Computed extinction coefficient at 589 nm, formation energy, mean nearest-neighbour distance and median optical transition energy for crystals that contain vanadium

Calculations with PBEsol, carried out in VASP, provided the extinction coefficient at 589 nm, formation energy, mean nearest-neighbour distance and median optical transition energy of the 8 crystals that contain vanadium given in the table.

\begin{tabular}{lrrrr}
\hline
crystal & extinction coefficient at 589 nm & formation energy (eV/atom) & mean nearest-neighbour distance (Å) & median optical transition energy (eV) \\
\hline
VAuO3 (R-3) & 2.1 & -1.44 & 1.8753 & 2.3 \\
VAgO3 (R-3) & 1.6 & -1.70 & 1.8653 & 3.1 \\
VCuO3 (R-3) & 3.2 & -1.81 & 1.8280 & 1.5 \\
V2MoO8 (Cmm2) & 0.2 & -2.20 & 1.7313 & 4.3 \\
VTlF8 (Amm2) & 0.0 & -2.31 & 1.9091 & 5.4 \\
LiVO3 (R-3) & 0.0 & -2.41 & 1.7919 & 5.0 \\
CaNbVO6 (Cm) & 0.0 & -2.81 & 1.8520 & 6.2 \\
Lu2NbVO8 (C2) & 0.0 & -3.14 & 1.8758 & 7.0 \\
\hline
\end{tabular}

The extinction coefficient at 589 nm varies non-monotonically down the group in the series VCuO3 3.2, VAgO3 1.6, VAuO3 2.1. The median optical transition energies and extinction coefficients at 589 nm in the table are broadly anticorrelated: crystals with a higher median optical transition energy mostly show a lower extinction coefficient at 589 nm.